Calculated with PET-OMat-S in UPET 0.3.1, the formation energy and density of 9 crystals of space group P-62m are collected in the table below.

```
crystal      formation energy (eV/atom)  density (g/cm³)
LaPtSn                           -1.074             10.4
CeHgPd                           -0.600             10.8
Fe2P                             -0.479              7.2
Hf6Sn2B                          -0.365             12.0
Ni6Si2C                          -0.285              7.6
Lu3Sc5Te                         -0.266              6.2
YMgAl                            -0.190              3.3
Cs3NbAl2Ge3                       0.161              4.0
Ga6Si2B                           0.335              5.4
```

Hf6Sn2B has the highest density, 12.0 g/cm³, while YMgAl has the lowest, 3.3 g/cm³. In most pairs, the crystal with the higher density has the lower formation energy. Hf6Sn2B and LaPtSn run against this tendency: Hf6Sn2B has the higher density (12.0 g/cm³ against 10.4 g/cm³), yet its formation energy is higher, -0.365 eV/atom against -1.074 eV/atom.